Calculated net spin moments per atom of crystals that contain cobalt

For 6 crystals that contain cobalt, the net spin moments per atom were calculated with LDA in GPAW 26.7.0. The values are given below. Geometries: relaxed earlier with PBEsol. The column of mean atomic mass was obtained from the formula alone.

```
crystal             mean atomic mass (u)  net moment per atom (μB)
FeCo3Si4 (R3)                       43.1                     0.000
LuCo4B (P6/mmm)                     70.3                     0.497
Co3Pd2RuSi3 (Amm2)                  63.9                     0.071
FeCoNi2 (P4/mmm)                    58.0                     1.360
MnFeCo (I4mm)                       56.6                     1.822
Hf3Co3Si2Ge (P-6)                   93.5                     0.000
```

A mean net spin moment per atom of 0.024 μB is found for the 3 crystals that contain silicon, against 1.226 μB for the rest. The net spin moment per atom does not follow the mean atomic mass in any clear way here.